Summary of minimum direct gap and minimum optical phonon frequency for crystals of three elements

The following table contains calculated values of the minimum direct gap and minimum optical phonon frequency for 13 crystals of three elements. The calculations were performed in VASP with r2SCAN. Unlike the other columns, the mean atomic mass derives from the chemical formula alone.

```json
[
  {"crystal": "GaBN2", "structure": "R3m", "minimum direct gap (eV)": 3.76, "min. optical phonon at Γ (cm⁻¹)": 271.35, "mean atomic mass (u)": 27},
  {"crystal": "AlBAs2", "structure": "R3m", "minimum direct gap (eV)": 0.87, "min. optical phonon at Γ (cm⁻¹)": 95.92, "mean atomic mass (u)": 47},
  {"crystal": "SrSnO3", "structure": "cubic perovskite", "minimum direct gap (eV)": 2.99, "min. optical phonon at Γ (cm⁻¹)": 85.72, "mean atomic mass (u)": 51},
  {"crystal": "Sc5GaN6", "structure": "P4/mmm", "minimum direct gap (eV)": 0.49, "min. optical phonon at Γ (cm⁻¹)": -112.54, "mean atomic mass (u)": 32},
  {"crystal": "Si4Ge5Sn", "structure": "I-4m2", "minimum direct gap (eV)": 0.44, "min. optical phonon at Γ (cm⁻¹)": 56.95, "mean atomic mass (u)": 59},
  {"crystal": "LaSc3N4", "structure": "P-43m", "minimum direct gap (eV)": 2.46, "min. optical phonon at Γ (cm⁻¹)": 154.80, "mean atomic mass (u)": 41},
  {"crystal": "HfWO5", "structure": "Pmma", "minimum direct gap (eV)": 0.49, "min. optical phonon at Γ (cm⁻¹)": -243.31, "mean atomic mass (u)": 63},
  {"crystal": "SiSb2O7", "structure": "P6_3/m", "minimum direct gap (eV)": 2.58, "min. optical phonon at Γ (cm⁻¹)": 45.65, "mean atomic mass (u)": 38},
  {"crystal": "GeSn3O8", "structure": "Cmmm", "minimum direct gap (eV)": 1.67, "min. optical phonon at Γ (cm⁻¹)": 124.50, "mean atomic mass (u)": 46},
  {"crystal": "Ag3PO4", "structure": "P-43n", "minimum direct gap (eV)": 0.69, "min. optical phonon at Γ (cm⁻¹)": -35.93, "mean atomic mass (u)": 52},
  {"crystal": "NbRhPb", "structure": "half-Heusler", "minimum direct gap (eV)": 1.27, "min. optical phonon at Γ (cm⁻¹)": 159.85, "mean atomic mass (u)": 134},
  {"crystal": "GaAlN2", "structure": "P4/mmm", "minimum direct gap (eV)": 2.90, "min. optical phonon at Γ (cm⁻¹)": 237.18, "mean atomic mass (u)": 31},
  {"crystal": "Al3SbAs2", "structure": "Imm2", "minimum direct gap (eV)": 1.37, "min. optical phonon at Γ (cm⁻¹)": 81.57, "mean atomic mass (u)": 59}
]
```

The minimum optical phonon frequency ranges from −243.31 cm⁻¹ for HfWO5 to 271.35 cm⁻¹ for GaBN2. In general, crystals with a higher minimum optical phonon frequency also have a larger minimum direct gap, although the relation is not strict. The tendency is not followed by AlBAs2 and SiSb2O7. Here AlBAs2 has the higher minimum optical phonon frequency, 95.92 cm⁻¹ compared with 45.65 cm⁻¹, while its minimum direct gap of 0.87 eV is smaller than the value of 2.58 eV for SiSb2O7. For the 5 crystals in the table that contain oxygen, the mean minimum optical phonon frequency amounts to −4.67 cm⁻¹. The remaining crystals average 118.14 cm⁻¹. Negative values in the phonon frequency table should be read as imaginary frequencies. Their presence means that the structure, as given, is not stable.